## Volumes per atom for a set of crystals that contain rubidium

PBEsol calculations in VASP give the volumes per atom of the 8 crystals that contain rubidium listed here. The formula alone fixes the mean atomic mass, so it is not a result of the calculations.

```
crystal	structure	mean atomic mass (u)	volume per atom (Å³)
RbPbI2Br	Pmmm	125.3	43.11
RbGeI3	R3m	107.8	39.30
CsRbSnI2Br4	I-4m2	101.2	37.21
RbYCdAs2	Cmc2_1	87.3	26.69
RbYCdN2	Pm	63.0	24.10
RbSnCl3	P2_1/m	62.1	32.09
Rb2K3Cl5	C2/m	46.5	27.52
Rb2AlGaO4	F-43m	41.5	17.18
```

As a rule, where the volume per atom is larger, the mean atomic mass is higher too. Exceptions exist. For RbSnCl3, the volume per atom is 32.09 Å³ and the mean atomic mass 62.1 u, for RbYCdAs2 they are 26.69 Å³ and 87.3 u, so the volume per atom of RbSnCl3 is larger while its mean atomic mass is lower.